The table lists the band gap, lattice parameter a and formation energy of 6 crystals of space group Imm2 that contain antimony, calculated with PBEsol+D3(BJ) in SIESTA.

```
crystal     band gap (eV)  a (Å)  formation energy (eV/atom)
Al7Sb4P3              0.6  4.134                      -0.180
GaIn4SbAs4            0.0  4.302                      -0.138
Ga7Sb4P3              0.2  4.108                      -0.130
AlIn2SbAs2            0.2  4.284                      -0.129
Ga2InSb3              0.0  4.389                      -0.043
GaIn4Sb5              0.0  4.536                      -0.008
```

Crystals with a larger lattice parameter a mostly have a smaller band gap. Al7Sb4P3 runs against this: its lattice parameter a is larger than that of Ga7Sb4P3 (4.134 Å against 4.108 Å), but its band gap is larger (0.6 eV against 0.2 eV). As is usual for PBEsol+D3(BJ), the calculated band gaps are expected to be smaller than measured ones.